Below are the density of states near the Fermi level, maximum atomic spin moment and work function for 8 films with (0001) faces that contain cobalt. I obtained every value from r2SCAN calculations run in the unnamed code. Before these calculations, the structures had been relaxed with PBE.

```
crystal,film,DOS within 0.2 eV of the Fermi level (states/eV per atom),max. spin moment of an atom (μB),work function (eV)
MnFe3Co(0001),"8 Å, Mn at the surface",0.6,4.0,3.543
Fe3CoNi(0001),"8 Å, Ni at the surface",0.7,3.0,4.432
Fe2Co5(0001),"14 Å, Fe at the surface",1.0,2.9,4.863
Co5Ag2(0001),"14 Å, Ag at the surface",0.7,1.9,4.822
Co(0001),"14 Å, Co at the surface",0.7,2.0,4.968
Co5Ni2(0001),"14 Å, Ni at the surface",0.9,2.0,4.676
Fe3CoPd(0001),"8 Å, Pd at the surface",0.7,3.1,4.399
Fe3Co2(0001),"8 Å, Co at the surface",0.6,2.9,4.433
```

Of the crystals in the table, MnFe3Co(0001) has the largest maximum atomic spin moment (4.0 μB) and Co5Ag2(0001) the smallest maximum atomic spin moment (1.9 μB). I see a general tendency for a larger work function to go with a smaller maximum atomic spin moment. I note an exception in Fe2Co5(0001) compared with Co5Ni2(0001): its work function is larger (4.863 eV versus 4.676 eV), while its maximum atomic spin moment is larger (2.9 μB versus 2.0 μB).